# Data on change in volume per atom, distance to the site's neighbours and maximum atomic spin moment for point defects in crystals that contain germanium

For 8 point defects in crystals that contain germanium, the change in volume per atom, distance to the site's neighbours and maximum atomic spin moment were calculated with r2SCAN+rVV10 using the unnamed plane-wave code and are given below.

| crystal | crystal structure | defect | change in volume (%) | mean distance to neighbours (Å) | max. spin moment of an atom (μB) |
|---|---|---|---|---|---|
| GeTe | R3m | 12.5% Fe | -3.9 | 2.883 | 3.380 |
| GeSe | Pnma | Fe-doped, cell of 32 atoms | 0.1 | 2.399 | 3.374 |
| La2MgGeO6 | R-3 | Bi-doped, cell of 70 atoms | 3.0 | 2.143 | 0.187 |
| GeSe2 | I-42d | Bi-doped, cell of 48 atoms | 0.5 | 2.718 | 0.333 |
| GeBiSb3Se7 | P3m1 | Ti-doped, cell of 48 atoms | -0.5 | 2.674 | 0.879 |
| ZnGeN2 | P3m1 | Sb-doped, cell of 36 atoms | 2.6 | 2.129 | 0.142 |
| GeNi2O4 | spinel | Cl-doped, cell of 56 atoms | 2.1 | 2.278 | 1.678 |
| Fe3Ge | Fm-3m | Sn-doped, cell of 32 atoms | 2.1 | 2.579 | 2.729 |

Crystals with a larger change in volume per atom tend to have a smaller distance to the site's neighbours. Bi-doped La2MgGeO6 departs from this trend: its change in volume per atom of 3.0 % exceeds the 2.6 % of Sb-doped ZnGeN2, yet its distance to the site's neighbours of 2.143 Å is larger than the 2.129 Å of Sb-doped ZnGeN2. At the extremes of distance to the site's neighbours lie GeTe with 12.5% Fe, with 2.883 Å, and Sb-doped ZnGeN2, with 2.129 Å.